For 10 point defects in crystals that contain oxygen, the table gives the distance to the site's neighbours and change in volume per atom as calculated with optPBE-vdW in VASP 6.6.1.

```
crystal   crystal structure                      defect  mean distance to neighbours (Å)  change in volume (%)
La2BiO2              I4/mmm   S-doped, cell of 25 atoms                            2.659                  3.68
CaWO4                I4_1/a  Mo-doped, cell of 24 atoms                            1.795                 −0.17
InGaZnO4                R3m  Nb-doped, cell of 28 atoms                            2.096                  0.76
Li3PO4               Pmn2_1  Br-doped, cell of 32 atoms                            2.282                  8.22
MgO               rock salt  Ge-doped, cell of 54 atoms                            2.255                  1.90
WO3                  P4/ncc  Te-doped, cell of 32 atoms                            1.926                 −1.33
Y2ZnNiO6                R-3  Cd-doped, cell of 40 atoms                            2.269                  4.10
BaAl2O4              P6_322                      25% Pb                            2.234                  8.68
SrO               rock salt  Br-doped, cell of 32 atoms                            2.875                  4.30
ZnO                wurtzite  Nb-doped, cell of 36 atoms                            2.005                  2.50
```

In most cases, where the distance to the site's neighbours is larger, the change in volume per atom is larger too. The tendency does not hold for S-doped La2BiO2 and BaAl2O4 with 25% Pb. Although S-doped La2BiO2 has a larger distance to the site's neighbours (2.659 Å, compared with 2.234 Å), its change in volume per atom is smaller: 3.68 % against 8.68 %.